### Crystals that contain sulfur and their net spin moment per atom and density of states near the Fermi level

We ran LDA calculations in Quantum ESPRESSO for 6 crystals that contain sulfur. The table shows the resulting net spin moment per atom and density of states near the Fermi level. Before these calculations, the structures were relaxed with a different method, PBE+D3(BJ). Note the difference: the mean atomic mass is not computed. It is fixed by the formula.

| crystal | structure | net moment per atom (μB) | mean atomic mass (u) | DOS within 0.2 eV of the Fermi level (states/eV per atom) |
|---|---|---|---|---|
| VSn2Se3S3 | P3m1 | 0.11 | 69.05 | 0.27 |
| VMoSe3S | P3m1 | 0.08 | 69.31 | 0.48 |
| VWSe2S2 | P-6m2 | 0.04 | 76.14 | 0.51 |
| HfVSe3S | Pm | 0.17 | 83.07 | 0.52 |
| VWSe3S | P3m1 | 0.09 | 83.96 | 0.45 |
| PtReSeS3 | P3m1 | 0.00 | 92.74 | 0.88 |

The density of states near the Fermi level is highest for PtReSeS3 (0.88 states/eV per atom) and lowest for VSn2Se3S3 (0.27 states/eV per atom). Crystals with a higher density of states near the Fermi level tend to have a higher mean atomic mass as well. Not all crystals follow it. VWSe2S2 has a higher density of states near the Fermi level than VWSe3S, 0.51 states/eV per atom versus 0.45 states/eV per atom. Its mean atomic mass, however, is lower: 76.14 u versus 83.96 u.